Mean nearest-neighbour distance, work function, surface energy and density of states near the Fermi level of films that contain lanthanum

The table below lists the mean nearest-neighbour distance, work function, surface energy and density of states near the Fermi level of 18 films that contain lanthanum, calculated with PBE in the unnamed plane-wave code.

```
crystal	crystal structure	film	mean nearest-neighbour distance (Å)	work function (eV)	surface energy (J/m²)	DOS within 0.2 eV of the Fermi level (states/eV per atom)
La2NiS4(100)	I4/mmm	7.0 Å	2.5304	4.93	0.5	0.516
La2CoRuO6(010)	P2_1/c	8.6 Å	2.0590	4.11	1.1	0.537
LaSb2(110)	Cmce	6.7 Å	3.0710	3.77	0.6	0.384
La2AlGa3Ni2(100)	Cmmm	8.5 Å	2.5949	3.73	1.2	1.035
LaZnNiSi(100)	Cmmm	6.2 Å	2.5585	3.72	1.1	0.686
LaNi2SiSn(100)	I4mm	4.3 Å	2.4146	3.66	1.1	0.682
LaGeSn(100)	I-4m2	4.3 Å	2.8488	3.51	0.6	0.650
LaSiGe(100)	I-4m2	6.4 Å	2.6885	3.49	0.9	0.586
La3ScGe3(11-20)	P-6m2	7.0 Å	2.8626	3.44	1.0	0.813
LaAs(110)	rock salt	11.0 Å	3.0163	3.34	1.1	0.343
LaMg(110)	CsCl type	16.8 Å	3.3921	3.19	0.8	1.111
La2Sn(10-10)	P6_3/mmc	19.7 Å	3.1847	3.19	0.8	1.215
LaInPt(10-10)	P-62m	13.4 Å	2.9195	2.93	1.0	0.782
La6MgIn(010)	Cm	5.6 Å	3.4040	2.87	0.8	1.758
La4BiSb(100)	I4mm	4.7 Å	3.2481	2.76	0.8	2.051
LaY(11-20)	R3m	3.7 Å	3.4344	2.75	1.0	2.724
NaLaNi2O4(010)	Amm2	3.6 Å	1.9702	2.57	0.5	0.308
LaI(11-20)	NiAs type	8.0 Å	3.2547	2.38	0.5	1.016
```

As a rule, though not without exceptions, a higher density of states near the Fermi level is accompanied by a larger mean nearest-neighbour distance. The trend does not hold for all pairs. The density of states near the Fermi level of La2AlGa3Ni2(100) is higher than that of LaSb2(110) (1.035 states/eV per atom against 0.384 states/eV per atom), but its mean nearest-neighbour distance is smaller (2.5949 Å against 3.0710 Å). LaZnNiSi(100) and LaAs(110) also depart from the tendency. The density of states near the Fermi level of LaZnNiSi(100) is higher (0.686 states/eV per atom compared with 0.343 states/eV per atom), but its mean nearest-neighbour distance is smaller, at 2.5585 Å against 3.0163 Å for LaAs(110). Although the density of states near the Fermi level of La2AlGa3Ni2(100) (1.035 states/eV per atom) is close to that of LaI(11-20) (1.016 states/eV per atom), the two differ clearly in mean nearest-neighbour distance, with 2.5949 Å against 3.2547 Å.